This table covers 7 crystals of space group P3m1 that contain carbon. It shows effective hole masses. These were computed with PBEsol, using GPAW 26.7.0. Note on the mass column: it is taken from the formula, not from the calculations.

| crystal | mean atomic mass (u) | hole mass (mₑ) |
|---|---|---|
| SiC | 20.0 | 0.568 |
| TiSi4C5 | 22.0 | 0.746 |
| ZrSi5C6 | 25.3 | 0.271 |
| ZrSi4C5 | 26.4 | 0.254 |
| ZrSi3C4 | 27.9 | 0.213 |
| HfSi4C5 | 35.1 | 0.709 |
| HfSi2C3 | 45.1 | 0.613 |

Knowing the mean atomic mass of a crystal here does not help to guess its effective hole mass.